# Volume per atom, density of states near the Fermi level and formation energy of crystals that contain cobalt

The volume per atom, density of states near the Fermi level and formation energy tabulated here were calculated for 7 crystals that contain cobalt. The calculations used PBEsol and were run in VASP 6.6.1. The mean atomic mass is not a calculated result but follows directly from the chemical formula.

| crystal | volume per atom (Å³) | DOS within 0.2 eV of the Fermi level (states/eV per atom) | formation energy (eV/atom) | mean atomic mass (u) |
|---|---|---|---|---|
| CoB (Cmcm) | 7.58 | 0.35 | -0.46 | 34.87 |
| Nb2Co3Ir3 (P-4m2) | 13.20 | 0.65 | -0.42 | 117.41 |
| CoSb2 (Pnnm) | 19.58 | 0.31 | -0.22 | 100.82 |
| CoPtB2 (P2_1/m) | 9.18 | 0.52 | -0.15 | 68.91 |
| Fe2CoNi (P3m1) | 9.96 | 1.79 | 0.06 | 57.33 |
| Fe3Co7 (Amm2) | 10.56 | 1.26 | 0.07 | 58.01 |
| MnCoNi2 (R3m) | 11.03 | 1.12 | 0.07 | 57.81 |

Taken as a whole, the table suggests that a higher density of states near the Fermi level usually accompanies a higher formation energy. An exception is MnCoNi2 compared with Fe2CoNi: although the formation energy of MnCoNi2 is higher (0.07 eV/atom against 0.06 eV/atom), its density of states near the Fermi level is lower (1.12 states/eV per atom against 1.79 states/eV per atom).